Work function and density of states near the Fermi level for a set of films that contain copper

The 16 films that contain copper in the table are listed with their work function and density of states near the Fermi level. These were obtained from calculations with PBE+D3(BJ) in CP2K. The crystal structures had been relaxed with PBEsol beforehand.

```
crystal          crystal structure    film  work function (eV)  DOS within 0.2 eV of the Fermi level (states/eV per atom)
CuAgO4(110)                   Imma   8.1 Å                 7.0                                                       0.89
ZnCuSe2(11-20)                 R3m   5.8 Å                 5.6                                                       0.87
LaCu2(10-11)                P6/mmm  13.2 Å                 3.2                                                       0.75
CuO(101)                  P4_2/mmc   7.6 Å                 5.4                                                       0.67
LaCu2Sn2(100)               P4/nmm   8.9 Å                 4.0                                                       0.54
LuInCu2(110)               Heusler   9.1 Å                 3.8                                                       0.50
CuAu5Sn6(10-10)              P-3m1  11.2 Å                 4.4                                                       0.49
Cu3Sn(100)                    Pmmn   4.3 Å                 4.6                                                       0.49
Al5Cu3Ag2(010)                C2/m   4.1 Å                 4.5                                                       0.46
CuAuSn2(010)                  Imm2  10.5 Å                 4.5                                                       0.45
BaCu2As2(101)               I4/mmm  11.8 Å                 4.4                                                       0.44
Cu2AgAuSn2(100)               I4mm   4.1 Å                 4.3                                                       0.43
Al3Cu2(010)                   C2/m  13.1 Å                 4.1                                                       0.34
Al3Cu(10-10)                 P-3m1   9.6 Å                 4.3                                                       0.32
CuAsS(010)                    Pnma   7.5 Å                 5.0                                                       0.31
MgCuBi(110)           half-Heusler  11.2 Å                 4.1                                                       0.21
```

The work function does not follow the density of states near the Fermi level in any evident way in this table. Highest value of density of states near the Fermi level: CuAgO4(110), 0.89 states/eV per atom. Lowest value: MgCuBi(110), 0.21 states/eV per atom.